Calculations with PBE+D3 in CP2K 2026.2 yield the formation energy and volume per atom of 8 crystals that contain silver, which the table collects. The mean atomic mass requires no calculation of the crystal. It follows from the formula alone.

```
crystal	mean atomic mass (u)	formation energy (eV/atom)	volume per atom (Å³)
Ag2IBr (P4/mmm)	105.6	-0.219	26.2
Ag2TeSe (R-3m)	105.6	-0.039	22.2
CuAg5Sn2 (Pm)	105.0	-0.002	18.1
La2Cu2Ag (P4/mbm)	102.6	-0.227	23.2
Ag2Se (I4/mmm)	98.2	-0.013	21.6
KLiAgI3 (Pmm2)	89.1	-1.214	35.9
Ag2AuCl3 (P-3m1)	86.5	-0.303	21.1
Zn4In2CuAgSe8 (Amm2)	80.9	-0.592	24.5
```

With −0.002 eV/atom, CuAg5Sn2 has the highest formation energy of all, while the formation energy of KLiAgI3, −1.214 eV/atom, is the lowest in the table. Crystals with a higher formation energy tend to have a smaller volume per atom, though not without exception. Ag2IBr and Ag2AuCl3 go against this tendency: Ag2IBr has the higher formation energy of the two (−0.219 eV/atom against −0.303 eV/atom), yet its volume per atom, 26.2 Å³, is larger than that of Ag2AuCl3, 21.1 Å³.